The following 16 crystals that contain silicon are shown with band gaps. The calculations used HSE06 and were run in VASP 6.6.1. The structures were not relaxed with the method used here. They were relaxed with PBE+D3(BJ) first. Unlike the other values, the mean atomic mass follows directly from the formula.

```
crystal            band gap (eV)  mean atomic mass (u)
SiS2 (Pa-3)                  0.0                    31
SiGeP2 (P3m1)                1.6                    41
SiSe2 (Ibam)                 2.4                    62
CrSiTe3 (R-3)                0.6                    93
ZrSiTe (P4/nmm)              0.0                    82
SiS2 (P4_2/nmc)              2.6                    31
SiS2 (P2_1/c)                4.0                    31
HfSiSe (P4/nmm)              0.0                    95
SiGeN2 (P3m1)                2.1                    32
SiS2 (I-42d)                 3.9                    31
SiSe2 (CdI2 type)            1.0                    62
SiPbP2 (P3m1)                0.7                    74
SiTe2 (CdI2 type)            0.0                    94
SiPbN2 (P3m1)                1.4                    66
Si3As2O9 (P6_3/m)            6.4                    27
SiSe2 (P2_1/c)               3.0                    62
```

A higher mean atomic mass goes with a smaller band gap in most cases here. Compare SiSe2 (Ibam) and SiS2 (Pa-3). The mean atomic mass is higher for SiSe2 (Ibam) (62 u) than for SiS2 (Pa-3) (31 u). The band gap is larger for SiSe2 (Ibam) (2.4 eV) than for SiS2 (Pa-3) (0.0 eV).